## Density and volume per atom of crystals that contain antimony

Here are 9 crystals that contain antimony with their density and volume per atom, all calculated with MACE-MPA-0 in MACE.

\begin{tabular}{lrr}
\hline
crystal & density (g/cm³) & volume per atom (Å³) \\
\hline
Mn4CoNiCu2Sb4 (I-42m) & 7.355 & 17.90 \\
Sb2O3 (P-3m1) & 6.665 & 14.52 \\
BSbO4 (I4\_1/amd) & 5.853 & 9.29 \\
BiSbS3 (Immm) & 5.767 & 24.58 \\
Zn3CuSbO6 (R-3c) & 5.746 & 12.54 \\
GaIn4Sb5 (Imm2) & 5.436 & 34.75 \\
AlIn3Sb3As (Pm) & 5.164 & 32.62 \\
Ga2SbP (Pmn2\_1) & 4.824 & 25.15 \\
SrSbP (P4/nmm) & 4.504 & 29.54 \\
\hline
\end{tabular}

I see a tendency for the density to be lower in crystals whose volume per atom is larger. Compare Mn4CoNiCu2Sb4 with BSbO4. The volume per atom is 17.90 Å³ for Mn4CoNiCu2Sb4 and 9.29 Å³ for BSbO4. The density is 7.355 g/cm³ and 5.853 g/cm³. So Mn4CoNiCu2Sb4 has the larger volume per atom and yet the higher density. The higher density of Mn4CoNiCu2Sb4 comes from its heavier atoms. They average 79.29 u, while those of BSbO4 average 32.76 u, and this more than makes up for the larger volume per atom of Mn4CoNiCu2Sb4. SrSbP has the lowest density, 4.504 g/cm³, and Mn4CoNiCu2Sb4 the highest, 7.355 g/cm³.